Values of change in volume per atom and distance to the site's neighbours are given for 6 point defects in crystals that contain scandium. They were obtained from PET-OMAD-S calculations run in UPET.

| crystal | crystal structure | defect | change in volume (%) | mean distance to neighbours (Å) |
|---|---|---|---|---|
| ScAlN2 | R-3m | Si-doped, cell of 28 atoms | -1.095 | 1.99 |
| YScInN3 | P3m1 | La-doped, cell of 36 atoms | 1.465 | 2.47 |
| ScZrAgSe4 | Imma | Te-doped, cell of 56 atoms | 0.666 | 2.81 |
| Y2Sc2AlN5 | R3m | Sr-doped, cell of 30 atoms | 1.429 | 2.48 |
| Sc4Ge3 | I-43d | 16.7% Sn | 2.942 | 2.94 |
| ScRh3B | Pm-3m | C-doped, cell of 35 atoms | -0.259 | 2.01 |

Extremes of change in volume per atom: maximum 2.942 % (Sc4Ge3 with 16.7% Sn), minimum -1.095 % (Si-doped ScAlN2). A larger distance to the site's neighbours mostly goes with a larger change in volume per atom in these crystals. A deviation: Te-doped ScZrAgSe4 has distance to the site's neighbours 2.81 Å and change in volume per atom 0.666 %, while La-doped YScInN3 has distance to the site's neighbours 2.47 Å and change in volume per atom 1.465 %. Although the distance to the site's neighbours of Te-doped ScZrAgSe4 is larger, its change in volume per atom is smaller.